Point defects in crystals that contain indium: change in volume per atom and maximum gap near the Fermi level

For 9 point defects in crystals that contain indium, we calculated the change in volume per atom and maximum gap near the Fermi level. The calculations used PBE and were carried out in Quantum ESPRESSO.

```
crystal,crystal structure,defect,change in volume (%),max. gap near the Fermi level (eV)
GaIn3O6,R3,16.7% P,22.488,0.5
AlInO3,R32,25% Cd,5.891,1.9
Al3Ga2InN6,P3m1,"Sn-doped, cell of 36 atoms",2.646,0.6
Sc2GaInN4,I4/mmm,"Cd-doped, cell of 32 atoms",2.289,0.3
Al2GaInO6,R3,"Sc-doped, cell of 40 atoms",1.240,3.1
AlIn3O6,R3,"Hg-doped, cell of 40 atoms",0.813,1.2
AlInP2,R3m,"Sn-doped, cell of 28 atoms",0.325,1.2
YScInN3,C2/m,16.7% Ge,0.124,0.9
Sc4InN5,C2/m,"O-doped, cell of 30 atoms",-0.145,0.8
```

Sorting the crystals by change in volume per atom does not sort them by maximum gap near the Fermi level in any recognisable way. Of all the crystals here, GaIn3O6 with 16.7% P has the largest change in volume per atom, at 22.488 %. O-doped Sc4InN5 has the smallest, at -0.145 %.